## Crystals of space group C2/m: effective hole mass, band gap and lattice parameter c

This entry collects the effective hole mass, band gap and lattice parameter c of 11 crystals of space group C2/m. The values are results of AM05 calculations performed with SIESTA.

| crystal | hole mass (mₑ) | band gap (eV) | c (Å) |
|---|---|---|---|
| Al2O3 | 3.759 | 4.438 | 5.651 |
| TiO2 | 3.663 | 2.764 | 6.553 |
| BaBi2Cl8 | 1.228 | 2.441 | 5.403 |
| HfWO5 | 2.200 | 1.754 | 6.848 |
| AgSbO2 | 1.365 | 1.523 | 6.786 |
| SrCaMg4Sb4 | 0.206 | 0.951 | 8.135 |
| AgBiO2 | 1.431 | 0.951 | 6.556 |
| TiTlPSe5 | 1.000 | 0.797 | 6.796 |
| Li3Hg2SbO6 | 1.259 | 0.720 | 5.357 |
| Mg4Te2SeS | 0.300 | 0.460 | 6.939 |
| TlBiTeSe | 0.146 | 0.347 | 7.576 |

At the upper end of the range in effective hole mass stands Al2O3, with 3.759 mₑ. At the lower end stands TlBiTeSe, with 0.146 mₑ. In general, a larger effective hole mass is accompanied by a larger band gap, though the relation is not strict. The tendency does not hold for AgBiO2 and BaBi2Cl8. With an effective hole mass of 1.431 mₑ, AgBiO2 lies above BaBi2Cl8 at 1.228 mₑ, yet the band gap of AgBiO2 is smaller, with 0.951 eV against 2.441 eV. The same irregularity appears in the comparison of Li3Hg2SbO6 with SrCaMg4Sb4. Here the effective hole mass of Li3Hg2SbO6 (1.259 mₑ) is larger than that of SrCaMg4Sb4 (0.206 mₑ), and yet the band gap of Li3Hg2SbO6 is smaller, 0.720 eV against 0.951 eV. Of the crystals listed, 6 contain oxygen. Their mean effective hole mass is 2.280 mₑ, compared with 0.576 mₑ for the others.

It is common for AM05 to give band gaps smaller than measured ones.